Lead-doped crystals, calculated density of states near the Fermi level, distance to the site's neighbours, substitution energy and change in volume per atom

The table lists the density of states near the Fermi level, distance to the site's neighbours, substitution energy and change in volume per atom of 9 lead-doped crystals, calculated with PBEsol in VASP.

| crystal | crystal structure | defect | DOS within 0.4 eV of the Fermi level (states/eV per atom) | mean distance to neighbours (Å) | substitution energy (eV) | change in volume (%) |
|---|---|---|---|---|---|---|
| AlNi | CsCl type | Pb-doped, cell of 32 atoms | 0.420 | 2.600 | 2.93 | 2.845 |
| La2CuAgSi2 | P-6m2 | Pb-doped, cell of 24 atoms | 0.637 | 2.617 | 0.15 | 1.913 |
| ThNi2Ge2 | I4/mmm | Pb-doped, +0.75% biaxial strain in the (001) plane, cell of 25 atoms | 0.598 | 2.651 | 1.45 | 1.663 |
| PtSn2 | fluorite | Pb-doped, cell of 24 atoms | 0.366 | 2.881 | 0.52 | 0.675 |
| Li5Al4 | P-3m1 | Pb-doped, cell of 36 atoms | 0.173 | 2.993 | 0.31 | 2.313 |
| Mg3Sc | Cu3Au type | Pb-doped, cell of 32 atoms | 0.819 | 3.160 | -1.01 | -0.069 |
| In2Au2SnSb | Pmm2 | Pb-doped, cell of 24 atoms | 0.413 | 3.198 | 0.28 | 1.124 |
| KNa3Al2In2 | P-4m2 | Pb-doped, cell of 32 atoms | 0.246 | 3.267 | 0.01 | 1.021 |
| La2BiO2 | I4/mmm | Pb-doped, cell of 25 atoms | 0.210 | 3.895 | 0.75 | 0.623 |

The distance to the site's neighbours is largest for Pb-doped La2BiO2 (3.895 Å) and smallest for Pb-doped AlNi (2.600 Å). Distance to the site's neighbours and change in volume per atom mostly run opposite: a larger distance to the site's neighbours usually means a smaller change in volume per atom. Counterexample: Pb-doped Li5Al4 and Pb-doped ThNi2Ge2. Distance to the site's neighbours: 2.993 Å and 2.651 Å. Change in volume per atom: 2.313 % and 1.663 %. So Pb-doped Li5Al4 has the larger distance to the site's neighbours and yet the larger change in volume per atom. Pb-doped AlNi and Pb-doped ThNi2Ge2 have nearly the same distance to the site's neighbours (2.600 Å and 2.651 Å) but clearly different changes in volume per atom: 2.845 % and 1.663 %. Each defect is neutral, and any atom added or removed is exchanged with its pure element.